This brief covers 13 crystals of three elements. Their effective electron mass, effective hole mass and band gap, as listed in the table, were calculated with TASK in GPAW. Prior to these calculations, all structures were relaxed using r2SCAN.

```
crystal,electron mass (mₑ),hole mass (mₑ),band gap (eV)
GaBN2 (P-4m2),0.435,0.49,4.192
CaCo2Se4 (spinel),0.620,1.94,1.169
ZrSO (half-Heusler),0.595,0.53,1.979
MgHgO2 (R-3m),0.562,1.35,2.850
TlBiSe2 (R-3m),0.179,0.21,1.048
GeSnC2 (Cm),0.183,0.35,2.552
Ca3Te2Se (P-6m2),0.521,0.51,2.883
GaBAs2 (P-4m2),0.244,0.17,1.149
LiGaSe2 (I-42d),0.441,0.58,3.642
TiSiO4 (P2_1/c),1.627,1.76,2.337
CaSiP2 (I-42d),0.625,0.46,2.173
CsPbBr3 (cubic perovskite),0.251,0.21,2.961
Ca2ZnP2 (I4/mmm),0.470,0.46,1.220
```

Effective hole mass and effective electron mass broadly go together in this set, with a larger effective hole mass usually matched by a larger effective electron mass. The tendency does not hold for LiGaSe2 and CaSiP2. Although LiGaSe2 has a larger effective hole mass (0.58 mₑ, against 0.46 mₑ for CaSiP2), its effective electron mass of 0.441 mₑ is smaller than the 0.625 mₑ of CaSiP2.

Of all entries, the effective electron mass is largest for TiSiO4, at 1.627 mₑ, and smallest for TlBiSe2, at 0.179 mₑ. A mean effective electron mass of 0.928 mₑ is found for the 3 entries that contain oxygen, as against 0.397 mₑ for the others.